I calculated the Poisson's ratio and maximum zone-centre phonon frequency without LO shift of 12 crystals that contain ruthenium with SevenNet-l3i5, using SevenNet, and the table lists the results.

\begin{tabular}{lrrr}
\hline
crystal & structure & Poisson's ratio & max. phonon at Γ, no LO shift (cm⁻¹) \\
\hline
Pt2Ru2SiGe & R3m & 0.3807 & 388.23 \\
AlCoRu & half-Heusler & 0.4356 & 342.29 \\
MgRuO3 & R-3 & 0.3644 & 598.84 \\
Al3NiIrRu & P4mm & 0.3635 & 390.82 \\
TaRuPb2O6 & P4/mmm & 0.3239 & 711.49 \\
CuRu3 & P4/mmm & 0.3610 & 275.99 \\
TaRuPb2O6 & Fm-3m & 0.3248 & 823.73 \\
VRuSi & half-Heusler & 0.3967 & 375.63 \\
TiCoRuSi6 & Imm2 & 0.3243 & 424.68 \\
RhRu11 & Pmm2 & 0.3766 & 236.30 \\
Ba2ZrRuO6 & P4/mmm & 0.2691 & 677.92 \\
KAlRu2O6 & Imm2 & 0.3574 & 748.36 \\
\hline
\end{tabular}

No crystal here exceeds the Poisson's ratio of AlCoRu, which is 0.4356, and none falls below that of Ba2ZrRuO6, which is 0.2691. A higher maximum zone-centre phonon frequency without LO shift mostly goes with a lower Poisson's ratio in this table.

The Poisson's ratio of Pt2Ru2SiGe is higher than that of CuRu3 (0.3807 against 0.3610), even though Pt2Ru2SiGe has the higher maximum zone-centre phonon frequency without LO shift (388.23 cm⁻¹ against 275.99 cm⁻¹). Taking only the 5 crystals that contain oxygen, I get a mean Poisson's ratio of 0.3279. For the rest the mean is 0.3769.